Crystals of space group Pm-3m compared by maximum atomic spin moment and formation energy

For 9 crystals of space group Pm-3m, we calculated maximum atomic spin moment and formation energy with PBEsol, using GPAW. The results are given in the following table. Unlike the other columns, the mean atomic mass is taken from the formula and not from the calculations.

```
crystal   max. spin moment of an atom (μB)  formation energy (eV/atom)  mean atomic mass (u)
CoNi3Pt8                              2.04                      0.2840                 149.6
CeIr3B                                0.09                     -0.5017                 145.5
Fe13Sn3                               2.60                      0.0312                  67.6
VGaCo2                                0.82                     -0.2780                  59.6
Fe15Co                                2.22                     -0.0007                  56.0
Mn15Co                                1.69                      0.1068                  55.2
Fe4P                                  3.18                      0.4838                  50.9
Fe13Si3                               2.41                     -0.2647                  50.6
Co3NiH4                               1.05                     -0.0502                  29.9
```

There is a general tendency for the maximum atomic spin moment to be larger in crystals whose formation energy is higher. Not every pair follows the rule. For Mn15Co the formation energy is 0.1068 eV/atom and for Fe13Si3 it is -0.2647 eV/atom, yet the maximum atomic spin moment of Mn15Co (1.69 μB) is smaller than that of Fe13Si3 (2.41 μB).